Listed below are the maximum shift of a host atom, outward shift of the neighbours and defect formation energy of 16 point defects in crystals that contain sulfur. None of the values is taken from experiment: each was calculated with MACE-MPA-0+D3(BJ), with MACE used for the runs.

| crystal | crystal structure | defect | max. shift of a host atom (Å) | mean outward shift of neighbours (Å) | defect formation energy (eV) |
|---|---|---|---|---|---|
| ZrSO | P4/nmm | Zr vacancy, cell of 23 atoms | 0.16 | 0.16 | 7.32 |
| Pt2SnSe3S3 | P3m1 | Pt vacancy (next to 6 S), cell of 35 atoms | 0.27 | 0.12 | 3.54 |
| CaS | I4/mmm | Ca vacancy, −1.5% biaxial strain in the (001) plane, cell of 31 atoms | 0.08 | 0.08 | 6.68 |
| WMoTeS3 | P3m1 | S-on-Mo antisite (site 1 of 2), cell of 36 atoms | 0.25 | 0.07 | 5.24 |
| Mo4Te3Se4S | P3m1 | Se-on-Te antisite (site 1 of 3), cell of 48 atoms | 0.07 | 0.04 | −0.81 |
| SnSb2Te2S2 | – | S-on-Te antisite (next to 3 Sb), sheet, cell of 28 atoms | 0.11 | −0.03 | −0.33 |
| WTeS | P-6m2 | W vacancy (next to 6 Te), −1.2% biaxial strain in the (0001) plane, cell of 23 atoms | 0.22 | −0.10 | 0.82 |
| SnS2 | P6_3mc | S-on-Sn antisite, cell of 24 atoms | 0.15 | −0.13 | 1.57 |
| Ce2TeS2 | P-3m1 | S-on-Te antisite, cell of 30 atoms | 0.16 | −0.16 | −0.55 |
| PtSnS4 | P3m1 | Pt vacancy, cell of 23 atoms | 0.89 | −0.19 | 3.87 |
| MgCd3Se2S2 | Cmm2 | Cd vacancy (site 2 of 2), cell of 31 atoms | 0.32 | −0.23 | 2.55 |
| CdHg4S5 | I-4m2 | S vacancy (site 3 of 3), cell of 29 atoms | 0.92 | −0.33 | 1.93 |
| GeS2 | P4_2/nmc | Ge vacancy, cell of 23 atoms | 1.69 | −0.36 | 1.38 |
| ZnHgSeS | R3m | Hg vacancy (site 2 of 4), cell of 47 atoms | 0.48 | −0.41 | 0.94 |
| MnCd4S5 | R3m | S vacancy (site 1 of 5), cell of 29 atoms | 0.74 | −0.49 | 2.73 |
| Ga4Se3S | P3m1 | Ga vacancy (site 1 of 4), cell of 31 atoms | 1.10 | −0.56 | 2.47 |

The outward shift of the neighbours ranges from −0.56 Å for the Ga vacancy in Ga4Se3S to 0.16 Å for the Zr vacancy in ZrSO. Crystals with a larger outward shift of the neighbours are generally found to have a smaller maximum shift of a host atom, although the trend is not followed in every case. Exceptions do occur. For the Pt vacancy in Pt2SnSe3S3, an outward shift of the neighbours of 0.12 Å is found together with a maximum shift of a host atom of 0.27 Å, and for the S-on-Sn antisite in SnS2, an outward shift of the neighbours of −0.13 Å together with a maximum shift of a host atom of 0.15 Å. Thus the Pt vacancy in Pt2SnSe3S3 has the larger outward shift of the neighbours, but its maximum shift of a host atom is larger. A mean outward shift of the neighbours of −0.35 Å is obtained for the 3 crystals that contain cadmium, and one of −0.11 Å for the rest. Each defect is neutral, and its energy is calculated for atoms exchanged with the pure elements.